Maximum gap near the Fermi level, distance to the site's neighbours and change in volume per atom of point defects in crystals that contain silicon

For 10 point defects in crystals that contain silicon we have calculated the maximum gap near the Fermi level, distance to the site's neighbours and change in volume per atom with PBEsol, using Quantum ESPRESSO, and the results are collected in the following table.

| crystal | crystal structure | defect | max. gap near the Fermi level (eV) | mean distance to neighbours (Å) | change in volume (%) |
|---|---|---|---|---|---|
| Si4SnC5 | P3m1 | B-doped, cell of 30 atoms | 1.093 | 1.77 | −2.3 |
| SiO2 | C2 | F-doped, cell of 36 atoms | 2.630 | 1.85 | −1.6 |
| SiC | wurtzite | N-doped, cell of 48 atoms | 2.115 | 1.91 | −0.5 |
| SiGeO4 | Pmn2_1 | 6.25% N | 1.620 | 1.86 | 0.8 |
| LaNbSi2O8 | I-4m2 | Ga-doped, cell of 48 atoms | 2.255 | 1.82 | 1.0 |
| Si3GeO8 | Immm | Al-doped, cell of 36 atoms | 3.870 | 1.86 | 1.2 |
| Ti2Si3C5 | Cm | B-doped, cell of 30 atoms | 0.412 | 2.03 | 1.2 |
| SiGe | P3m1 | 4.17% Sb | 0.289 | 2.62 | 1.3 |
| Si5Ge3 | P-43m | 5% Sb | 0.424 | 2.61 | 1.5 |
| SiN2 | Pa-3 | Al-doped, cell of 24 atoms | 4.889 | 1.97 | 1.9 |

The distance to the site's neighbours spans a range from 1.77 Å for B-doped Si4SnC5 up to 2.62 Å for SiGe with 4.17% Sb. The distance to the site's neighbours tends to follow the change in volume per atom. Crystals whose change in volume per atom is larger mostly show a larger distance to the site's neighbours, though not in every case. Ga-doped LaNbSi2O8 is an exception: its change in volume per atom is larger than that of N-doped SiC (1.0 % against −0.5 %), yet its distance to the site's neighbours is smaller, 1.82 Å against 1.91 Å. If we separate the 4 crystals that contain germanium from the rest, the mean distance to the site's neighbours is 2.24 Å in the first group and 1.89 Å in the second.